Calculated defect formation energy and gap between filled and empty levels of point defects in crystals that contain silicon

For 10 point defects in crystals that contain silicon, the defect formation energy and gap between filled and empty levels were calculated with PBE, using GPAW 26.7.0. The values are given in the table below.

```
crystal	crystal structure	defect	defect formation energy (eV)	gap between filled and empty levels (eV)
TiSiC2	P3m1	Si-on-Ti antisite (site 2 of 2), cell of 32 atoms	0.394	1.08
Si2Ge	C2/m	Ge-on-Si antisite (site 4 of 4), cell of 24 atoms	0.078	0.52
Si13Ge3	R3m	Si-on-Ge antisite (site 3 of 3), cell of 32 atoms	0.043	0.49
SiGeO4	C222_1	F interstitial, cell of 25 atoms	0.430	0.41
SiC	P6_3mc	C interstitial, cell of 33 atoms	6.607	0.19
SiGe2C3	Cm	Si-on-C antisite (site 3 of 3), cell of 36 atoms	0.731	0.03
Si3Ge5	P3m1	Si vacancy (site 1 of 3), cell of 31 atoms	2.237	0.00
WSi2	P6_222	H interstitial, cell of 28 atoms	2.132	0.00
Si3Ge3N8	Pm	N vacancy (site 7 of 8), cell of 27 atoms	2.647	0.00
Si5GeN8	Pm	Ge-on-N antisite (site 6 of 8), cell of 28 atoms	7.546	0.00
```

As a rule, the crystals with the larger gap between filled and empty levels are those with the lower defect formation energy. The C interstitial in SiC and the H interstitial in WSi2 run against this tendency. Although the C interstitial in SiC has the larger gap between filled and empty levels (0.19 eV, compared with 0.00 eV for the H interstitial in WSi2), its defect formation energy of 6.607 eV is higher than the 2.132 eV of the H interstitial in WSi2. Similarly, the tendency is not reproduced in the comparison of the Si-on-Ti antisite in TiSiC2 with the Si-on-Ge antisite in Si13Ge3. Of the two, the Si-on-Ti antisite in TiSiC2 has the larger gap between filled and empty levels (1.08 eV, compared with 0.49 eV for the Si-on-Ge antisite in Si13Ge3), while its defect formation energy (0.394 eV) is higher than that of the Si-on-Ge antisite in Si13Ge3 (0.043 eV). Of the crystals listed, the Ge-on-N antisite in Si5GeN8 has the highest defect formation energy, at 7.546 eV, and the Si-on-Ge antisite in Si13Ge3 the lowest, at 0.043 eV.

Only neutral defects were considered, and the pure elements were taken as the source and sink of the exchanged atoms.